### Table of mean nearest-neighbour distance and work function for films with (100) faces

Below are 14 films with (100) faces. For each, the mean nearest-neighbour distance and work function are given. The values come from PBEsol calculations in SIESTA.

| crystal | crystal structure | film | mean nearest-neighbour distance (Å) | work function (eV) |
|---|---|---|---|---|
| RuAsN(100) | Pmn2_1 | 4.2 Å | 1.927 | 4.51 |
| WO2(100) | rutile | 10.0 Å | 1.931 | 5.76 |
| NiSi2P3(100) | Imm2 | 10.5 Å | 2.228 | 5.25 |
| NiPdGe2(100) | Pmn2_1 | 3.6 Å | 2.466 | 4.84 |
| NiPt2Te2Se(100) | – | 8 Å, Se at the surface | 2.494 | 4.86 |
| KNi2Se2(100) | I4/mmm | 7.8 Å | 2.509 | 3.71 |
| NiPt2Te3(100) | – | 8 Å, Te at the surface | 2.515 | 4.68 |
| CoW3Mo(100) | – | 13 Å, Co at the surface | 2.521 | 4.51 |
| Cu3Sn(100) | Pmmn | 4.3 Å | 2.568 | 4.61 |
| AlCuAg(100) | I4mm | 7.8 Å | 2.571 | 3.94 |
| Ta2Al3Cu3(100) | – | 8 Å, Cu at the surface | 2.592 | 4.05 |
| La2CdRh2(100) | P4/mbm | 3.8 Å | 2.632 | 2.06 |
| AuSn2Pb2(100) | Aea2 | 10.4 Å | 2.846 | 3.95 |
| NaYBi(100) | I4/mmm | 7.2 Å | 3.141 | 2.88 |

As a rule, the work function is smaller where the mean nearest-neighbour distance is larger. The rule is not strict. Not every pair fits. For NiPt2Te2Se(100) the mean nearest-neighbour distance is 2.494 Å and the work function is 4.86 eV. For RuAsN(100) they are 1.927 Å and 4.51 eV. The work function of NiPt2Te2Se(100) is larger, although its mean nearest-neighbour distance is larger. Same mean nearest-neighbour distance, nearly: 2.592 Å for Ta2Al3Cu3(100), 2.632 Å for La2CdRh2(100). The work function, however, is 4.05 eV and 2.06 eV.